We calculated the band gap on the k-point mesh and net spin moment per atom of 8 crystals that contain antimony with r2SCAN. The calculations used VASP 6.6.1. The table gives the results. Before these calculations, all structures had been relaxed with PBE+U. Gaps under 0.1 eV are given as zero. Mean atomic masses are taken from the formula alone.

\begin{tabular}{lrrrr}
\hline
crystal & structure & mean atomic mass (u) & gap on the k-point mesh (eV) & net moment per atom (μB) \\
\hline
Sr3MnSb2O9 & P6\_3/mmc & 47.02 & 0.82 & 0.3 \\
V2Ag3SbO6 & C2/m & 53.60 & 0.00 & 0.0 \\
Co2PbSb3O8 & Ama2 & 58.45 & 0.00 & 0.0 \\
Li4Ni3SbO8 & R-3m & 28.35 & 0.00 & 0.3 \\
Cr4Sb2O11 & C2/m & 36.91 & 0.00 & 0.5 \\
Cr2SbO6 & P4\_2/mnm & 35.75 & 0.00 & 0.6 \\
Li2Mn3SbO8 & P31c & 30.60 & 0.83 & 0.9 \\
Mn2Cu3SbO6 & C2/m & 43.19 & 0.66 & 0.0 \\
\hline
\end{tabular}

The mean atomic mass largely runs against the net spin moment per atom. Crystals with a larger net spin moment per atom mostly show a lower mean atomic mass. Cr2SbO6 and Li4Ni3SbO8 go against this trend. The net spin moment per atom of Cr2SbO6 is larger (0.6 μB against 0.3 μB). Yet its mean atomic mass is higher: 35.75 u against 28.35 u.